### Computed values of ionisation energy and mean nearest-neighbour distance for films that contain lead

Listed below are the calculated ionisation energy and mean nearest-neighbour distance of 8 films that contain lead. All values come from PBEsol calculations carried out in Quantum ESPRESSO.

```
crystal          crystal structure    film  ionisation energy (eV)  mean nearest-neighbour distance (Å)
Pb5TeSe2S2(100)               I4mm   4.3 Å                     4.8                                 2.80
CdPb3S4(11-20)                R-3m  10.2 Å                     4.7                                 2.66
Pb6Te5Se(10-10)              P-3m1   3.9 Å                     4.5                                 2.93
PbS2(100)                   I4/mcm   9.1 Å                     4.5                                 2.37
PbSe(001)                rock salt   9.3 Å                     4.5                                 2.96
Pb5TeS4(110)                  I4/m   6.7 Å                     4.2                                 2.74
SnPbTe2(110)                P4/mmm  12.7 Å                     4.2                                 3.00
YPbPS(110)                  P4/mmm   5.7 Å                     3.2                                 2.72
```

Knowing the ionisation energy of a crystal in this table gives no clear indication of its mean nearest-neighbour distance. Of all crystals listed, SnPbTe2(110) has the largest mean nearest-neighbour distance (3.00 Å), while PbS2(100) has the smallest (2.37 Å).